**Results for crystals of two elements: band gaps**

Below are the calculated band gaps of 6 crystals of two elements. The calculations used PBE as implemented in GPAW. The geometries of the crystals come from an earlier relaxation with rVV10. The mean atomic mass is not a result of the calculations, but follows directly from the chemical formula.

```
crystal  structure  mean atomic mass (u)  band gap (eV)
AlN          P-6m2                  20.5           1.89
TiSe2        P-3m1                  68.6           0.00
NbSe2        P-3m1                  83.6           0.00
MoSe2          R3m                  84.6           0.86
PbS      rock salt                 119.6           0.57
WTe2      P6_3/mmc                 146.3           0.82
```

Sorting the crystals by band gap does not bring any clear order into their mean atomic masses. Averaged over the 3 crystals that contain selenium, the band gap is 0.29 eV, while the remaining crystals average 1.09 eV.